A comparison of distance to the site's neighbours, gap between filled and empty levels and change in volume per atom in selenium-doped crystals that contain oxygen

This section looks at 14 selenium-doped crystals that contain oxygen. For each of them, the distance to the site's neighbours, gap between filled and empty levels and change in volume per atom were calculated with PBEsol, using the unnamed code.

```
crystal   crystal structure                      defect  mean distance to neighbours (Å)  gap between filled and empty levels (eV)  change in volume (%)
CuScO2             P6_3/mmc  Se-doped, cell of 32 atoms                             2.25                                       1.7                 1.678
TaBiO4                  P-1  Se-doped, cell of 24 atoms                             2.54                                       1.9                 5.286
Al4Bi2O9               Pbam  Se-doped, cell of 30 atoms                             2.48                                       1.9                 5.308
MgAl2O4              spinel  Se-doped, cell of 56 atoms                             2.37                                       3.7                 2.672
YVO4                 I4_1/a  Se-doped, cell of 24 atoms                             2.27                                       1.3                 6.073
Ga2O3                  C2/m  Se-doped, cell of 40 atoms                             2.08                                       0.0                 3.022
MgO2                   Pa-3  Se-doped, cell of 48 atoms                             1.82                                       3.0                 3.763
SiO2                   Ibam  Se-doped, cell of 54 atoms                             2.22                                       4.2                 3.718
Bi2SiO5              Cmc2_1  Se-doped, cell of 32 atoms                             2.20                                       2.3                 6.113
TaGaO4                 P2/c  Se-doped, cell of 24 atoms                             2.40                                       1.8                 6.099
Ba3ZnN2O             P4/mmm  Se-doped, cell of 28 atoms                             2.21                                       0.0                 4.554
Sr3MoO6              P2_1/c  Se-doped, cell of 40 atoms                             2.63                                       1.8                 3.399
Y2O3                  P-3m1  Se-doped, cell of 45 atoms                             2.73                                       3.4                 3.534
SrRu2O6               P-31m  Se-doped, cell of 27 atoms                             2.40                                       0.0                 3.156
```

Comparing the gap between filled and empty levels with the distance to the site's neighbours does not show a clear pattern in this table.